# Sheets that contain bismuth: ionisation energy and electron affinity

Listed are 16 sheets that contain bismuth and their ionisation energy and electron affinity. The calculations used r2SCAN and were carried out in VASP 6.6.1. The crystal structures were relaxed beforehand with PBEsol.

```
crystal      ionisation energy (eV)  electron affinity (eV)
Bi4Sb2S9                      6.080                     5.1
BiSbS3                        6.043                     5.0
Bi4Te3S3                      5.653                     4.9
Bi4Sb2Se9                     5.779                     4.8
BiSbSe3                       5.719                     4.8
GeBi2Te2Se2                   5.100                     4.8
BiSb3Se6                      5.630                     4.8
Bi4Sb2Te3S6                   5.671                     4.8
BiSb3Te3Se3                   5.173                     4.7
GaBiS3                        6.285                     4.7
Bi2Te2Se                      5.604                     4.4
BiSbTe3                       5.264                     4.2
BiSbCl6                       7.327                     4.1
BiSbBr6                       6.937                     4.1
BiSbI6                        6.377                     3.8
Bi2PICl2                      5.224                     3.7
```

At one end of the ionisation energy column stands BiSbCl6 with 7.327 eV. At the other end stands GeBi2Te2Se2 with 5.100 eV. The ionisation energy does not follow the electron affinity in any consistent way here. Of the crystals listed, 6 contain tellurium. Their mean ionisation energy is 5.411 eV, while the remaining crystals average 6.140 eV.